Each of the 12 crystals of space group Cm that contain selenium below was calculated with PET-MAD-S 1.6 in UPET, and the table gives the resulting mean nearest-neighbour distance and density.

```
crystal         mean nearest-neighbour distance (Å)  density (g/cm³)
Hg10TeSe8S                                   2.6650              7.8
Hg2SeS                                       2.6004              7.6
GeSn2Te2Se                                   2.8733              5.9
Cd5Te4Se                                     2.7823              5.6
Cd10TeSe8S                                   2.6414              5.5
Zn2CdSe3                                     2.4814              5.4
Zn5Cd5Se8S2                                  2.4804              5.3
Zn10TeSe8S                                   2.4373              5.2
Cd6SeS5                                      2.5509              4.9
Zn5Se2S3                                     2.3589              4.6
Mg3Zn2Cd3Se3S5                               2.4435              4.0
Mg3Zn3Se5S                                   2.4547              4.0
```

For Zn10TeSe8S 5.2 g/cm³, Cd10TeSe8S 5.5 g/cm³, Hg10TeSe8S 7.8 g/cm³, where one element moves down its group, the density goes up at each step. In most cases a crystal whose density is higher than another's also has a mean nearest-neighbour distance that is larger.

One case against the tendency: Hg10TeSe8S has a density of 7.8 g/cm³ and GeSn2Te2Se one of 5.9 g/cm³, but the mean nearest-neighbour distance of Hg10TeSe8S (2.6650 Å) is smaller than that of GeSn2Te2Se (2.8733 Å). The mean density is 4.8 g/cm³ for the 6 crystals that contain zinc and 6.2 g/cm³ for those that do not.